# Mean nearest-neighbour distance and density for crystals that contain lanthanum

Each row holds one of 14 crystals that contain lanthanum. The columns give the mean nearest-neighbour distance and density, calculated with MACE-MPA-0+D3(BJ) in MACE 0.3.16.

```
crystal             mean nearest-neighbour distance (Å)  density (g/cm³)
La2YAlO6 (P3m1)                                   2.224             5.95
LaLu5ScAlO12 (Cm)                                 2.034             8.14
La5LuO9 (P3m1)                                    2.369             7.24
LaTaSn2O6 (C2/m)                                  2.097             7.02
LaYGeI2 (R3m)                                     3.062             5.43
La2HSe2I (Pmm2)                                   2.685             5.66
Cs2LiLaBr6 (Fm-3m)                                2.981             4.19
LaBiS2O (P4/nmm)                                  2.523             6.37
LaLuO3 (I4/mcm)                                   2.210             8.40
LiLaSn2O6 (Fm-3m)                                 2.185             6.06
La2O3 (P-3m1)                                     2.426             6.72
LaSc2GaO6 (R3)                                    2.053             5.43
La4C4SO3 (Cm)                                     2.024             4.99
La2ZrZnO6 (Fm-3m)                                 2.183             6.60
```

- The density varies without a clear pattern when the crystals are compared by mean nearest-neighbour distance.
- LaLu5ScAlO12 and La4C4SO3 have nearly the same mean nearest-neighbour distance, at 2.034 Å and 2.024 Å. Their values of the density differ clearly, at 8.14 g/cm³ and 4.99 g/cm³.
- The highest density in the table belongs to LaLuO3, at 8.40 g/cm³. The lowest belongs to Cs2LiLaBr6, at 4.19 g/cm³.